**Crystals of space group R3m that contain phosphorus: formation energy, bulk modulus and mean nearest-neighbour distance**

Below are 17 crystals of space group R3m that contain phosphorus with their formation energy, bulk modulus and mean nearest-neighbour distance, calculated with PBEsol using VASP 6.6.1.

| crystal | formation energy (eV/atom) | bulk modulus (GPa) | mean nearest-neighbour distance (Å) |
|---|---|---|---|
| RbK3ZnP2 | -0.3687 | 17.89 | 2.845 |
| SrPH | -0.7785 | 40.98 | 1.860 |
| In5Sb3P2 | -0.0731 | 49.09 | 2.670 |
| GaIn4Sb2P3 | -0.0811 | 54.53 | 2.576 |
| In5SbP4 | -0.1407 | 59.35 | 2.568 |
| GaIn4As3P2 | -0.1930 | 60.81 | 2.543 |
| Ga2In3As3P2 | -0.2339 | 64.36 | 2.479 |
| Ga3In2As4P | -0.2522 | 64.58 | 2.458 |
| Al3In2As3P2 | -0.3483 | 70.10 | 2.439 |
| In4AsP2N | -0.0157 | 70.87 | 2.413 |
| Al4InAs3P2 | -0.4041 | 73.45 | 2.435 |
| Al3Ga2As3P2 | -0.4242 | 76.52 | 2.404 |
| AlGa3InP5 | -0.3765 | 80.46 | 2.370 |
| Al4AsP3 | -0.5337 | 82.96 | 2.378 |
| Ga3B2P5 | -0.1844 | 104.91 | 2.131 |
| GaB3SbP3 | 0.0214 | 120.28 | 2.085 |
| B5As2P3 | -0.2522 | 157.31 | 1.973 |

The mean nearest-neighbour distance mostly goes down as the bulk modulus goes up. The tendency does not hold for Al4InAs3P2 and SrPH. With 73.45 GPa, Al4InAs3P2 has a higher bulk modulus than SrPH (40.98 GPa), while its mean nearest-neighbour distance, 2.435 Å, is larger than that of SrPH (1.860 Å).

The highest bulk modulus belongs to B5As2P3 (157.31 GPa), the lowest bulk modulus to RbK3ZnP2 (17.89 GPa). In the table, 3 crystals contain boron. Their mean bulk modulus is 127.50 GPa, compared with 61.85 GPa for the rest.

These calculations do not show whether all of these crystals can be made. Some of them exist only on paper.